**Density of states near the Fermi level and Fermi velocity of crystals that contain silicon**

The data set contains 9 crystals that contain silicon. For each, the density of states near the Fermi level and Fermi velocity were calculated with LDA, using SIESTA 5.4.2. Prior to these calculations, all structures had been relaxed using PBE.

| crystal | structure | DOS within 0.2 eV of the Fermi level (states/eV per atom) | mean Fermi velocity (×10⁵ m/s) |
|---|---|---|---|
| SiPb | I-4m2 | 0.497 | 11.5 |
| Si3C | R3m | 0.189 | 6.5 |
| WSi | WC type | 0.332 | 4.9 |
| WSiGe | I4mm | 0.189 | 4.7 |
| TiWSi2 | P-6m2 | 0.436 | 4.4 |
| TaSiC2 | R3m | 0.393 | 3.7 |
| Ti2SiGe | C2/m | 0.558 | 3.2 |
| HfMoSi | half-Heusler | 0.794 | 2.5 |
| CrSi | P6_3/mmc | 0.692 | 2.1 |

The 3 crystals that contain tungsten have a mean density of states near the Fermi level of 0.319 states/eV per atom, compared with 0.520 states/eV per atom for the others. Across the table, the Fermi velocity mostly falls as the density of states near the Fermi level rises, though not in every case. SiPb and WSiGe run against the tendency: with a density of states near the Fermi level of 0.497 states/eV per atom against 0.189 states/eV per atom, SiPb has the higher density of states near the Fermi level, whereas its Fermi velocity, 11.5 ×10⁵ m/s against 4.7 ×10⁵ m/s, is higher.